# Crystals that contain gallium: calculated bulk modulus, Poisson's ratio, c-axis phonon-limited hole mobility at 300 K and longitudinal speed of sound

Below are bulk modulus, Poisson's ratio, c-axis phonon-limited hole mobility at 300 K and longitudinal speed of sound of 10 crystals that contain gallium. They come from r2SCAN calculations run in VASP. The mobility also draws on other calculations: HSE06 bands from VASP, and GGA electron–phonon couplings from Quantum ESPRESSO.

```
crystal   structure  bulk modulus (GPa)  Poisson's ratio  c-axis phonon-limited hole mobility at 300 K (cm²/(V s))  longitudinal speed of sound (km/s)
AlGa2Sb3      I-4m2                  55            0.244                                                    744.39                                 4.4
Al2GaSb3      I-4m2                  55            0.250                                                    595.97                                 4.6
AlGa2As3      I-4m2                  74            0.241                                                    310.09                                 5.3
Ga3AsP2       I-4m2                  84            0.245                                                    306.32                                 5.8
Al2GaAs3      I-4m2                  75            0.245                                                    244.85                                 5.7
GaInP2        P-4m2                  77            0.262                                                    226.92                                 5.5
AlGa2P3       I-4m2                  88            0.244                                                    177.80                                 6.8
AlGa2P3        P3m1                  89            0.242                                                    147.95                                 6.8
Al2GaP3       I-4m2                  90            0.258                                                    138.32                                 7.4
Al2GaP3        P3m1                  90            0.250                                                     82.51                                 7.4
```

For the c-axis phonon-limited hole mobility at 300 K, Al2GaP3 (P3m1) marks the low end of the table and AlGa2Sb3 the high end. Crystals with a higher bulk modulus mostly have a lower c-axis phonon-limited hole mobility at 300 K. One exception involves Ga3AsP2 and Al2GaAs3. Of the two, Ga3AsP2 has the higher bulk modulus, 84 GPa to 75 GPa. Its c-axis phonon-limited hole mobility at 300 K, at 306.32 cm²/(V s), is higher than the 244.85 cm²/(V s) of Al2GaAs3. Averaged over the 6 crystals that contain phosphorus, the c-axis phonon-limited hole mobility at 300 K is 179.97 cm²/(V s). The remaining crystals give 473.82 cm²/(V s).